Calculated Drude plasma energy, minimum optical phonon frequency and formation energy for crystals of two elements

For 10 crystals of two elements, we calculated the Drude plasma energy, minimum optical phonon frequency and formation energy with PBE in VASP 6.6.1, and the results are listed in the table.

```json
[
  {"crystal": "In3Ni2 (P-3m1)", "Drude plasma energy (eV)": 5.00, "min. optical phonon at Γ (cm⁻¹)": 105.8, "formation energy (eV/atom)": -0.17},
  {"crystal": "WMo2 (Fmmm)", "Drude plasma energy (eV)": 7.72, "min. optical phonon at Γ (cm⁻¹)": 127.3, "formation energy (eV/atom)": 0.00},
  {"crystal": "Ta3Nb (Fm-3m)", "Drude plasma energy (eV)": 8.72, "min. optical phonon at Γ (cm⁻¹)": 120.3, "formation energy (eV/atom)": 0.00},
  {"crystal": "In3Pt2 (P-3m1)", "Drude plasma energy (eV)": 5.10, "min. optical phonon at Γ (cm⁻¹)": 62.3, "formation energy (eV/atom)": -0.47},
  {"crystal": "FePt (P4/mmm)", "Drude plasma energy (eV)": 6.52, "min. optical phonon at Γ (cm⁻¹)": 156.2, "formation energy (eV/atom)": -0.23},
  {"crystal": "ScPd3 (Cu3Au type)", "Drude plasma energy (eV)": 4.71, "min. optical phonon at Γ (cm⁻¹)": 128.6, "formation energy (eV/atom)": -0.84},
  {"crystal": "LiAl (Fd-3m)", "Drude plasma energy (eV)": 3.00, "min. optical phonon at Γ (cm⁻¹)": 266.7, "formation energy (eV/atom)": -0.19},
  {"crystal": "TaAl (P4/mmm)", "Drude plasma energy (eV)": 5.33, "min. optical phonon at Γ (cm⁻¹)": 210.8, "formation energy (eV/atom)": -0.23},
  {"crystal": "NbW3 (Fm-3m)", "Drude plasma energy (eV)": 7.17, "min. optical phonon at Γ (cm⁻¹)": 166.8, "formation energy (eV/atom)": -0.07},
  {"crystal": "TiMo3 (Cmmm)", "Drude plasma energy (eV)": 6.43, "min. optical phonon at Γ (cm⁻¹)": 107.4, "formation energy (eV/atom)": -0.06}
]
```

- The Drude plasma energy runs from 3.00 eV for LiAl up to 8.72 eV for Ta3Nb.
- As a rule, the crystals with a higher formation energy also have a higher Drude plasma energy, though the rule is not strict.
- The tendency does not hold everywhere. Take LiAl and In3Pt2: LiAl has the higher formation energy, -0.19 eV/atom against -0.47 eV/atom, but its Drude plasma energy of 3.00 eV is lower than the 5.10 eV of In3Pt2.
- In3Ni2 and FePt form another exception. In3Ni2 has the higher formation energy (-0.17 eV/atom against -0.23 eV/atom), yet its Drude plasma energy is lower, with 5.00 eV compared with 6.52 eV for FePt.